This page gives calculated maximum gap near the Fermi level, substitution energy and change in volume per atom for 8 point defects in crystals that contain phosphorus. The calculations were done in the unnamed code at the r2SCAN level.

```
crystal      crystal structure                                                               defect  max. gap near the Fermi level (eV)  substitution energy (eV)  change in volume (%)
Ga4AsP3                   Amm2                                           Zn-doped, cell of 32 atoms                               1.467                       0.9                 -0.23
KMgP                      Cmme  Ba-doped, −4.5% biaxial strain in the (110) plane, cell of 24 atoms                               1.934                       0.6                  0.32
YP5                     P2_1/m                                           Ca-doped, cell of 36 atoms                               0.248                       1.4                  0.37
GaP                zinc blende                                            W-doped, cell of 32 atoms                               0.554                       3.1                  0.38
Al5In2As4P3                R3m                                           Si-doped, cell of 42 atoms                               1.495                       2.6                  0.65
CdSiP2                   I-42d                                           Zn-doped, cell of 32 atoms                               1.658                       1.9                  0.77
Al4Ga4As5P3                 Pm                                           Cd-doped, cell of 32 atoms                               1.416                       1.4                  1.28
Cu3PSe4                 Pmn2_1                                           Ag-doped, cell of 32 atoms                               0.380                       0.2                  1.67
```

The change in volume per atom and the maximum gap near the Fermi level show no obvious trend against each other in this set. The maximum gap near the Fermi level ranges from 0.248 eV for Ca-doped YP5 up to 1.934 eV for Ba-doped KMgP. These are neutral defects, with energies given for exchange of atoms with the pure elements.